The table below lists distance to the site's neighbours and change in volume per atom for 16 point defects in crystals that contain copper, all calculated at the r2SCAN level with VASP.

| crystal | crystal structure | defect | mean distance to neighbours (Å) | change in volume (%) |
|---|---|---|---|---|
| CuAg2Sn | Pm | 12.5% Au | 2.92 | 1.1 |
| Cu2ZnSnSe4 | I-42m | Te-doped, cell of 32 atoms | 2.87 | 2.7 |
| Al5CuMo2 | P4/mmm | 20% Hg | 2.85 | 5.3 |
| CuAu5Sn6 | R-3 | 20% Zn | 2.81 | −1.0 |
| Cu2HgBr4 | I-42m | Bi-doped, cell of 35 atoms | 2.81 | 2.4 |
| KCuH3 | I4/mcm | Ba-doped, cell of 40 atoms | 2.75 | 1.0 |
| Cu4Ag3Pt | Pmm2 | 6.25% Pd | 2.72 | 0.9 |
| Al5CuWMo | P4/mmm | Mn-doped, cell of 32 atoms | 2.65 | −0.7 |
| SrCu2As2 | I4/mmm | Li-doped, cell of 25 atoms | 2.53 | 0.4 |
| ZnCu | CsCl type | 12.5% Li | 2.53 | −0.3 |
| Al2Cu | antifluorite | Zn-doped, cell of 24 atoms | 2.50 | −0.1 |
| ZrCuSiP | P4/nmm | Co-doped, cell of 32 atoms | 2.43 | −0.8 |
| Na2TiCuS4 | P-6m2 | 6.25% Cl | 2.41 | 0.6 |
| CuInS2 | I-42d | 25% Pt | 2.38 | 1.2 |
| AlIn3Cu4O8 | P2/m | 25% Zn | 1.94 | 1.9 |
| Cu2O | Pn-3m | 25% Mg | 1.92 | 7.0 |

Among these crystals, Cu2O with 25% Mg has the largest change in volume per atom (7.0 %) and CuAu5Sn6 with 20% Zn the smallest (−1.0 %). As far as this table goes, knowing the distance to the site's neighbours says little about the change in volume per atom.